The table below lists the density and volume per atom of 14 crystals of space group P-6, calculated with PBEsol in VASP 6.6.1. The mean atomic mass in the table is not a result of the calculations. It follows directly from the formula.

| crystal | density (g/cm³) | volume per atom (Å³) | mean atomic mass (u) |
|---|---|---|---|
| Sc3V3N8 | 3.3 | 14.26 | 28.6 |
| Si3C3N8 | 3.4 | 8.18 | 16.6 |
| Ge3Sn3P8 | 3.8 | 25.64 | 58.7 |
| LaSmCl6 | 4.2 | 24.93 | 62.7 |
| Ca6Ag6As5P | 5.9 | 20.39 | 71.8 |
| ZrCrN2 | 6.7 | 10.55 | 42.8 |
| La3Ag3Si2Ge | 7.3 | 22.04 | 96.6 |
| Ti2Co12P7 | 7.4 | 10.88 | 48.6 |
| TaNb2Cr3C6 | 7.8 | 10.59 | 49.6 |
| Ni6Si2Ge | 8.0 | 11.03 | 53.4 |
| TaNb5C6 | 8.3 | 11.92 | 59.8 |
| Ag3Pb3AsP2 | 9.4 | 21.26 | 120.2 |
| NaMgPt4 | 14.9 | 15.42 | 137.9 |
| Ta3Ir3SiGe2 | 15.7 | 15.16 | 143.7 |

On the whole, the mean atomic mass tends to be higher where the volume per atom is larger. Ge3Sn3P8 and Ta3Ir3SiGe2 go against this. The volume per atom of Ge3Sn3P8 is larger (25.64 Å³ against 15.16 Å³), but its mean atomic mass is lower than that of Ta3Ir3SiGe2 (58.7 u against 143.7 u).